For 10 crystals that contain scandium, the table gives the minimum direct gaps as we calculate them with PBE+D2, using Quantum ESPRESSO. Before these calculations, PBE relaxes all crystal structures. Unlike the other columns, the mean atomic mass follows directly from the formula.

```
crystal    structure  minimum direct gap (eV)  mean atomic mass (u)
ScAlMgO4         R3m                     4.29                  22.9
Sc5Al3N8        P2/m                     0.52                  26.1
Sc5Al3N8          Pm                     0.49                  26.1
Sc2O3           R-3c                     4.26                  27.6
YSc3Al2N6         Cm                     0.75                  30.1
Sc3GaN4       P6_3mc                     0.99                  32.6
YSc2AlN4         R3m                     1.37                  32.7
Sc3InN4         C2/m                     1.44                  38.2
YSc2InN4         R3m                     1.59                  43.7
ScAlIn2N4         Cm                     1.27                  44.7
```

We find no clear link between mean atomic mass and minimum direct gap here. The minimum direct gap is largest for ScAlMgO4, at 4.29 eV, and smallest for Sc5Al3N8 (Pm), at 0.49 eV.